The maximum atomic spin moment and surface energy of films with (11-20) faces from calculation

The following table gives 10 films with (11-20) faces together with their maximum atomic spin moment and surface energy, as obtained from PBEsol calculations run in the unnamed plane-wave code.

| crystal | crystal structure | film | max. spin moment of an atom (μB) | surface energy (J/m²) |
|---|---|---|---|---|
| ZrCrCN(11-20) | P3m1 | 9.1 Å | 1.216 | 1.3 |
| CoCu(11-20) | WC type | 6.1 Å | 1.839 | 2.4 |
| CsVBr3(11-20) | P6_3/mmc | 11.2 Å | 2.415 | 0.1 |
| CoW(11-20) | WC type | 6.7 Å | 0.752 | 3.1 |
| TiAlO3(11-20) | R3c | 7.4 Å | 0.732 | 1.5 |
| CoCu2Ag(11-20) | P3m1 | 6.5 Å | 1.767 | 1.5 |
| CoCu2Ru(11-20) | P3m1 | 5.1 Å | 1.666 | 2.5 |
| CsCrS2(11-20) | R-3m | 3.7 Å | 2.547 | 0.2 |
| CoAs2O6(11-20) | P-31m | 7.2 Å | 2.521 | 1.2 |
| EuAl2GaAs(11-20) | P3m1 | 6.3 Å | 6.759 | 0.9 |

The maximum atomic spin moment is largest for EuAl2GaAs(11-20) (6.759 μB) and smallest for TiAlO3(11-20) (0.732 μB). Crystals with a larger maximum atomic spin moment tend to have a lower surface energy, although the trend is not strict. Not every pair follows this pattern. Compare CoCu(11-20) and ZrCrCN(11-20): CoCu(11-20) has the larger maximum atomic spin moment, 1.839 μB to 1.216 μB, and still its surface energy, 2.4 J/m², is higher than the 1.3 J/m² of ZrCrCN(11-20).